**Crystals that contain sulfur: density and mean nearest-neighbour distance**

Using UPET with PET-OMat-S, we calculated the density and mean nearest-neighbour distance for 7 crystals that contain sulfur. The table shows what came out. The mean atomic mass in the table is not a result of the calculations. It follows directly from the formula.

```
crystal	structure	mean atomic mass (u)	density (g/cm³)	mean nearest-neighbour distance (Å)
Mg3Ag2S4	P-43m	46.32	3.4	2.5441
CdS2	Pa-3	58.84	4.5	2.3028
MgCd2SnS4	P3m1	62.01	3.8	2.5647
ZrSnSe2S2	C2	72.00	3.6	2.4709
ZnHgSeS	P3m1	94.25	6.2	2.4489
HgSnPb4S6	P-3m1	111.70	7.2	2.9315
Pb4Se3S	Pm-3m	137.22	7.8	3.0827
```

The highest density belongs to Pb4Se3S (7.8 g/cm³). The lowest density belongs to Mg3Ag2S4 (3.4 g/cm³). Crystals with a higher mean atomic mass mostly have a higher density as well. Not every pair fits. ZrSnSe2S2 has a mean atomic mass of 72.00 u and CdS2 one of 58.84 u, so the mean atomic mass of ZrSnSe2S2 is higher, but the density of ZrSnSe2S2 is lower: 3.6 g/cm³, compared with 4.5 g/cm³ for CdS2. The lower density of ZrSnSe2S2 compared with CdS2 comes from the space its atoms occupy. Its volume per atom is 33.4 Å³, against 21.9 Å³ for CdS2, and since density is the mean atomic mass over the volume per atom, this outweighs the heavier atoms of ZrSnSe2S2.

It is worth keeping in mind that such calculations cannot tell us whether each of these crystals can be made, and a few exist only on paper.